## Crystals of space group P4mm with their computed longitudinal speed of sound, mean nearest-neighbour distance and elastic constant C13

We calculated the longitudinal speed of sound, mean nearest-neighbour distance and elastic constant C13 for 9 crystals of space group P4mm using PET-OMat-S in UPET, and the results are gathered in the table. The mean atomic mass in the table is taken from the formula, not from the calculations.

```
crystal,longitudinal speed of sound (km/s),mean nearest-neighbour distance (Å),mean atomic mass (u),C13 (GPa)
Hf2TaNbCN3,6.07,2.19,86,117.6
Al3Ni3CuPt,5.33,2.50,64,154.3
TiVMnCo,6.40,2.51,53,124.7
TiVMnCu,5.63,2.53,54,138.9
FeNi4Pd2Pt,4.90,2.54,87,139.2
TiCoCuRu,5.55,2.54,68,130.8
TaAlCoPt,4.99,2.56,115,152.4
Ti2Al2Ni2CuRu,5.98,2.58,54,129.7
TiAlIrRu,5.77,2.63,92,132.1
```

- The highest elastic constant C13 in the table belongs to Al3Ni3CuPt, at 154.3 GPa. At the other end, Hf2TaNbCN3 has the lowest elastic constant C13, at 117.6 GPa.
- There is a general tendency for a higher longitudinal speed of sound to go with a lower elastic constant C13. Do not expect it to hold for every pair.
- Al3Ni3CuPt runs against this trend. Its longitudinal speed of sound is higher than that of FeNi4Pd2Pt (5.33 km/s against 4.90 km/s), yet its elastic constant C13 is higher (154.3 GPa against 139.2 GPa).
- The 3 crystals that contain platinum have a mean elastic constant C13 of 148.6 GPa. The others average 129.0 GPa.